Crystals of two elements, calculated bulk modulus and width of the top valence band

For 10 crystals of two elements, bulk modulus and width of the top valence band were calculated with r2SCAN, using the unnamed code.

```
crystal,structure,bulk modulus (GPa),top valence band width (eV)
GeO2,rutile,244,1.93
Ga2O3,corundum,234,0.46
PbF2,fluorite,78,2.18
ZnTe,zinc blende,50,2.63
TeO2,P4_12_12,40,0.78
BaS3,P-42_1m,38,0.80
NaBr,rock salt,23,0.85
LiI,rock salt,22,1.28
SiO2,P4_12_12,14,0.61
SiS2,Ibam,6,0.83
```

Sorting by the width of the top valence band leaves the bulk modulus without a clear pattern. Width of the top valence band ranges from 0.46 eV for Ga2O3 to 2.63 eV for ZnTe.